**Density and degree of spin polarisation near the Fermi level for a set of crystals of space group Pmm2**

The table lists the density and degree of spin polarisation near the Fermi level of 9 crystals of space group Pmm2. All values were calculated with PBEsol in VASP.

| crystal | density (g/cm³) | degree of spin polarisation (%) |
|---|---|---|
| FeNi2Pt | 12.764 | 59 |
| CoCuRu2 | 11.004 | 23 |
| FeAg3 | 10.141 | 66 |
| FeCo6Pd | 9.655 | 67 |
| V2SnPbH2 | 9.210 | 30 |
| MnFeCo3Ni3 | 9.142 | 3 |
| TiCo2Ag | 8.654 | 23 |
| VMnPb2O6 | 8.615 | 13 |
| TiFeSb2O6 | 5.659 | 84 |

Of all entries, TiFeSb2O6 shows the highest degree of spin polarisation near the Fermi level (84 %). The lowest degree of spin polarisation near the Fermi level belongs to MnFeCo3Ni3 (3 %). These data show no clear trend of density with degree of spin polarisation near the Fermi level. Split the table into the 5 crystals that contain iron and the rest. The mean degree of spin polarisation near the Fermi level is 56 % for the first group and 22 % for the second.